Below are the band gap and effective hole mass of 8 crystals that contain oxygen. The values come from RPBE calculations done in VASP, not from measurement. Before these calculations, the structures had been relaxed with r2SCAN. No calculation was needed for the mean atomic mass, which is given by the formula.

```
crystal    structure  mean atomic mass (u)  band gap (eV)  hole mass (mₑ)
BaZr2PbO6      I-42m                  62.3          3.419           1.246
CaZr2PbO6      I-42m                  52.6          3.426           1.337
LaNbO4          Cmmm                  49.3          2.085           1.354
Y2TaNbO8          C2                  48.3          3.731           1.847
CsCa4AsO3      P-6m2                  46.2          1.662           2.101
RbCa4AsO3      P-6m2                  41.0          1.541           2.221
Mg2GeSnO6         R3                  33.6          2.779           2.320
NaCa4AsO3      P-6m2                  34.0          1.032           2.517
```

- At the top of the range in effective hole mass sits NaCa4AsO3 with 2.517 mₑ, and at the bottom BaZr2PbO6 with 1.246 mₑ.
- In most cases, the crystal with the higher mean atomic mass has the smaller effective hole mass.
- An example that does not fit is NaCa4AsO3, whose mean atomic mass (34.0 u) is higher than that of Mg2GeSnO6 (33.6 u), although its effective hole mass (2.517 mₑ) is larger than that of Mg2GeSnO6 (2.320 mₑ).